Below are minimum direct gap, surface energy and electron affinity of 10 films that contain indium, all computed with PBEsol using VASP 6.6.1.

| crystal | crystal structure | film | minimum direct gap (eV) | surface energy (J/m²) | electron affinity (eV) |
|---|---|---|---|---|---|
| LaInO3(100) | Pnma | 8.9 Å | 2.1 | 1.1 | 3.572 |
| In5SbAs4(11-20) | R3m | 4.4 Å | 1.6 | 0.4 | 3.662 |
| Al2In3Sb4As(11-20) | R3m | 4.4 Å | 1.4 | 0.4 | 3.767 |
| Al2In3SbAs4(010) | Cm | 8.5 Å | 1.2 | 0.6 | 4.047 |
| NaInTe2(101) | I4/mcm | 10.8 Å | 1.1 | 0.4 | 4.049 |
| GaIn4As3P2(11-20) | R3m | 8.4 Å | 1.1 | 0.5 | 3.995 |
| AgInTe2(110) | I-42d | 6.8 Å | 1.0 | 0.3 | 4.419 |
| GaInCu2O4(10-10) | P-3m1 | 8.2 Å | 0.8 | 0.6 | 4.693 |
| In2CuAgTe2Se2(100) | C2 | 12.2 Å | 0.7 | 0.5 | 4.330 |
| In2PN(110) | Pmc2_1 | 16.6 Å | 0.4 | 0.7 | 4.820 |

- Where the electron affinity is larger, the minimum direct gap is usually smaller.
- One case against the tendency is Al2In3SbAs4(010) versus GaIn4As3P2(11-20): electron affinity 4.047 eV against 3.995 eV, but minimum direct gap 1.2 eV against 1.1 eV, so the minimum direct gap of Al2In3SbAs4(010) is larger.
- The minimum direct gap spans from 0.4 eV for In2PN(110) to 2.1 eV for LaInO3(100).